Calculated minimum direct gap and effective electron mass of 6 crystals that contain titanium are collected in the table. All values were obtained with TPSS in VASP. All structures used here were relaxed beforehand with PBE.

| crystal | minimum direct gap (eV) | electron mass (mₑ) |
|---|---|---|
| HfTiC2 (R3m) | 0.3 | 0.5 |
| TiCdSbN (P3m1) | 0.9 | 0.4 |
| HfTiPb2O6 (P4/mmm) | 1.7 | 0.8 |
| TiGeO3 (cubic perovskite) | 2.2 | 0.3 |
| TiSnPb2O6 (P4/mmm) | 2.3 | 0.3 |
| TiO2 (P6_222) | 3.5 | 1.2 |

Ordering the crystals by minimum direct gap does not produce a recognizable trend in the effective electron mass.